### A table of calculated bulk modulus, transverse speed of sound and density for crystals that contain lead

Calculations with LDA in SIESTA gave the bulk modulus, transverse speed of sound and density for 9 crystals that contain lead, which are tabulated below. Unlike the other columns, the mean atomic mass was derived from the formula rather than calculated.

| crystal | structure | mean atomic mass (u) | bulk modulus (GPa) | transverse speed of sound (km/s) | density (g/cm³) |
|---|---|---|---|---|---|
| ZrPbN2 | R-3m | 82 | 171.9 | 3.368 | 9.45 |
| SnPbC2 | P-4m2 | 87 | 110.3 | 2.929 | 8.52 |
| PtPb2 | P-3m1 | 203 | 61.8 | 1.061 | 13.51 |
| Pb4TeSe3 | Pm-3m | 149 | 55.3 | 1.907 | 8.41 |
| Pb2TeSe | P4/mmm | 155 | 53.5 | 1.892 | 8.43 |
| Pb4Te3Se | Pm-3m | 161 | 51.6 | 1.881 | 8.44 |
| PbTe | rock salt | 167 | 49.0 | 1.863 | 8.45 |
| Mg2Pb | antifluorite | 85 | 42.4 | 2.189 | 5.44 |
| GeSnPb2 | P-4m2 | 151 | 41.6 | 1.525 | 7.32 |

Crystals with a higher transverse speed of sound mostly showed a lower mean atomic mass. One deviation concerned Pb4Te3Se and GeSnPb2. Although Pb4Te3Se had the higher transverse speed of sound, with 1.881 km/s against 1.525 km/s, its mean atomic mass (161 u) was higher than that of GeSnPb2 (151 u). Of the crystals listed, ZrPbN2 had the highest transverse speed of sound (3.368 km/s) and PtPb2 the lowest (1.061 km/s).